The following 9 crystals that contain thallium are listed with their elastic constant C12, volume per atom and elastic constant C11, as calculated in SevenNet with SevenNet-l3i5. Mean atomic mass is fixed by the formula and is not a calculated quantity.

```
crystal,C12 (GPa),volume per atom (Å³),C11 (GPa),mean atomic mass (u)
TlCu3O2 (R-3m),48,16.48,66,71.2
KTlCl2 (P-3m1),11,34.03,23,78.6
LiTlCo2 (P6_3/mmc),87,14.81,74,82.3
LiZn2Tl (I4/mmm),38,18.42,50,85.5
KTlBr2 (P-3m1),12,38.73,21,100.8
InTlAs2 (P-4m2),26,30.86,65,117.3
AlTlSb2 (P-4m2),28,34.26,56,118.7
AlTlCdTe4 (I-4),19,35.71,32,122.0
KTlI2 (P-3m1),11,45.65,15,124.3
```

Elastic constant C11 and elastic constant C12 tend to rise together: where elastic constant C11 is higher, elastic constant C12 is mostly higher. The tendency does not hold for InTlAs2 and LiZn2Tl. Although the elastic constant C11 of InTlAs2 (65 GPa) is higher than that of LiZn2Tl (50 GPa), its elastic constant C12 (26 GPa) is lower than that of LiZn2Tl (38 GPa). Elastic constant C12 shows no steady trend down the group in the series KTlCl2 11 GPa, KTlBr2 12 GPa, KTlI2 11 GPa.